The mean nearest-neighbour distance, formation energy and density shown for these 13 crystals of space group P-3m1 are calculated values, obtained with AM05 in SIESTA. Unlike the other columns, the mean atomic mass comes straight from the formula rather than from the calculations.

| crystal | mean nearest-neighbour distance (Å) | formation energy (eV/atom) | mean atomic mass (u) | density (g/cm³) |
|---|---|---|---|---|
| Cu3Pt2 | 2.46 | 0.2437 | 116.16 | 13.11 |
| Mg2ZnS3 | 2.56 | −1.2030 | 35.03 | 3.40 |
| Li2GaRhO4 | 1.85 | −1.4248 | 31.31 | 4.55 |
| W2MoSe9 | 2.45 | 0.2396 | 97.86 | 5.44 |
| Zn3Te2Se | 2.73 | −0.1996 | 88.39 | 6.99 |
| Ga3Pt2 | 2.53 | −0.6040 | 119.87 | 12.14 |
| Cr2MoO9 | 1.80 | −1.4890 | 28.66 | 3.90 |
| Cu4AgS4 | 2.27 | −0.1336 | 54.48 | 5.50 |
| Sc3AuPt2 | 2.82 | −1.0657 | 120.33 | 11.21 |
| Fe2Pt | 2.58 | 0.0310 | 102.26 | 13.14 |
| Li2LaYCu4P4 | 2.47 | −0.8342 | 51.65 | 5.70 |
| W2MoO9 | 1.90 | −2.0515 | 50.64 | 6.10 |
| InAuPd2 | 2.75 | −0.1824 | 131.16 | 12.99 |

Cr2MoO9 has the smallest mean nearest-neighbour distance in the set, 1.80 Å, while that of Sc3AuPt2 is the largest, at 2.82 Å. Where the mean nearest-neighbour distance is larger, the mean atomic mass is usually higher too. Mg2ZnS3 and W2MoSe9 do not fit the pattern. The mean nearest-neighbour distance of Mg2ZnS3, 2.56 Å, is larger than that of W2MoSe9, 2.45 Å, but its mean atomic mass is lower: 35.03 u versus 97.86 u. Compare Cu3Pt2 and Li2LaYCu4P4: nearly equal in mean nearest-neighbour distance (2.46 Å and 2.47 Å), they differ clearly in mean atomic mass (116.16 u and 51.65 u).